Fermi velocity and density of states near the Fermi level of crystals of two elements

Listed here are 8 crystals of two elements with their Fermi velocity and density of states near the Fermi level, calculated with TPSS in VASP. We took the structures from earlier relaxations with PBE. The mean atomic mass needs no calculation. It follows from the formula.

```json
[
  {"crystal": "WN", "structure": "rock salt", "mean atomic mass (u)": 98.92, "mean Fermi velocity (×10⁵ m/s)": 8.034, "DOS within 0.2 eV of the Fermi level (states/eV per atom)": 0.66},
  {"crystal": "BiTe", "structure": "rock salt", "mean atomic mass (u)": 168.29, "mean Fermi velocity (×10⁵ m/s)": 11.446, "DOS within 0.2 eV of the Fermi level (states/eV per atom)": 0.83},
  {"crystal": "Ni2Pt", "structure": "I4/mmm", "mean atomic mass (u)": 104.16, "mean Fermi velocity (×10⁵ m/s)": 3.025, "DOS within 0.2 eV of the Fermi level (states/eV per atom)": 1.40},
  {"crystal": "LuAg2", "structure": "I4/mmm", "mean atomic mass (u)": 130.24, "mean Fermi velocity (×10⁵ m/s)": 6.620, "DOS within 0.2 eV of the Fermi level (states/eV per atom)": 0.36},
  {"crystal": "CuO", "structure": "P4_2/mmc", "mean atomic mass (u)": 39.77, "mean Fermi velocity (×10⁵ m/s)": 3.049, "DOS within 0.2 eV of the Fermi level (states/eV per atom)": 0.55},
  {"crystal": "Cu2Pt", "structure": "I4/mmm", "mean atomic mass (u)": 107.39, "mean Fermi velocity (×10⁵ m/s)": 7.858, "DOS within 0.2 eV of the Fermi level (states/eV per atom)": 0.38},
  {"crystal": "PbBi", "structure": "WC type", "mean atomic mass (u)": 208.09, "mean Fermi velocity (×10⁵ m/s)": 11.022, "DOS within 0.2 eV of the Fermi level (states/eV per atom)": 0.58},
  {"crystal": "Ag2Pt", "structure": "I4/mmm", "mean atomic mass (u)": 136.94, "mean Fermi velocity (×10⁵ m/s)": 8.352, "DOS within 0.2 eV of the Fermi level (states/eV per atom)": 0.41}
]
```

At 1.40 states/eV per atom, the density of states near the Fermi level of Ni2Pt is the highest in the set. The density of states near the Fermi level of LuAg2 is the lowest, at 0.36 states/eV per atom. In this set, the Fermi velocity does not follow the density of states near the Fermi level in any clear way.